In this exercise we examine 8 films that contain nitrogen. The table reports their density of states near the Fermi level, surface energy and work function, each calculated with PBEsol as implemented in CP2K.

```
crystal,crystal structure,film,DOS within 0.2 eV of the Fermi level (states/eV per atom),surface energy (J/m²),work function (eV)
TaVN(100),P4/nmm,4.6 Å,0.81,3.3,4.1
WMoN2(100),Pmm2,4.3 Å,0.69,2.4,4.4
HfTiN2(11-20),P-6m2,6.1 Å,0.66,2.9,3.8
ZrNb3C2N2(11-20),P3m1,7.7 Å,0.60,3.2,3.8
ZrMoN2(11-20),P-6m2,8.8 Å,0.49,2.3,3.8
HfN(001),rock salt,9.0 Å,0.41,1.9,2.2
TaWN2(010),Cm,4.5 Å,0.30,1.7,3.8
AlWN2(11-20),P3m1,4.5 Å,0.25,1.8,3.5
```

Of the crystals in the table, TaVN(100) has the highest density of states near the Fermi level, at 0.81 states/eV per atom, and AlWN2(11-20) the lowest, at 0.25 states/eV per atom. In most cases, the crystals whose surface energy is higher are also those whose density of states near the Fermi level is higher. Consider, as a counterexample, ZrNb3C2N2(11-20) and WMoN2(100). The surface energy is 3.2 J/m² for ZrNb3C2N2(11-20) and 2.4 J/m² for WMoN2(100), whereas the density of states near the Fermi level is 0.60 states/eV per atom and 0.69 states/eV per atom, so the density of states near the Fermi level of ZrNb3C2N2(11-20) is lower despite its higher surface energy.